Comparing mean nearest-neighbour distance, density and formation energy across crystals of space group R3m

To get a feel for how such data can be read, we start from a table of 12 crystals of space group R3m. Their mean nearest-neighbour distance, density and formation energy were calculated with HSE06 in VASP. The values of mean atomic mass are not outcomes of the calculations but follow from the formula of each crystal.

| crystal | mean nearest-neighbour distance (Å) | density (g/cm³) | formation energy (eV/atom) | mean atomic mass (u) |
|---|---|---|---|---|
| AlCdSbSe | 2.555 | 4.9 | -0.55 | 85.0 |
| BaScNbSnO6 | 2.105 | 5.9 | -2.81 | 49.0 |
| AlHgSbSe | 2.547 | 6.1 | -0.39 | 107.1 |
| Mg2Zn2SeS3 | 2.407 | 3.3 | -1.22 | 44.3 |
| InCdSbSe | 2.710 | 5.5 | -0.46 | 107.0 |
| Sc2ZnO4 | 2.021 | 4.2 | -3.04 | 31.3 |
| InAsO3 | 1.856 | 5.0 | -1.43 | 47.5 |
| Mg2Zn3Se4S | 2.452 | 4.2 | -1.10 | 59.3 |
| ZnAlAsSe | 2.439 | 4.5 | -0.75 | 61.6 |
| GaCdSbSe | 2.569 | 5.5 | -0.49 | 95.7 |
| GaInS2 | 2.551 | 4.7 | -0.47 | 62.2 |
| AlCdAsSe | 2.485 | 4.8 | -0.68 | 73.3 |

As a rule of thumb for this table, a higher formation energy mostly comes with a higher mean atomic mass, even if not every pair of crystals follows it. An exception can be found in Mg2Zn2SeS3 and BaScNbSnO6. With -1.22 eV/atom, Mg2Zn2SeS3 has a higher formation energy than BaScNbSnO6 with -2.81 eV/atom, yet its mean atomic mass (44.3 u) is lower than the mean atomic mass of BaScNbSnO6 (49.0 u). Reading down the column, we find that the formation energy is highest for AlHgSbSe, at -0.39 eV/atom, and lowest for Sc2ZnO4, at -3.04 eV/atom. In AlCdSbSe -0.55 eV/atom, GaCdSbSe -0.49 eV/atom, InCdSbSe -0.46 eV/atom, one element is exchanged for the next heavier member of its group, and each exchange raises the formation energy.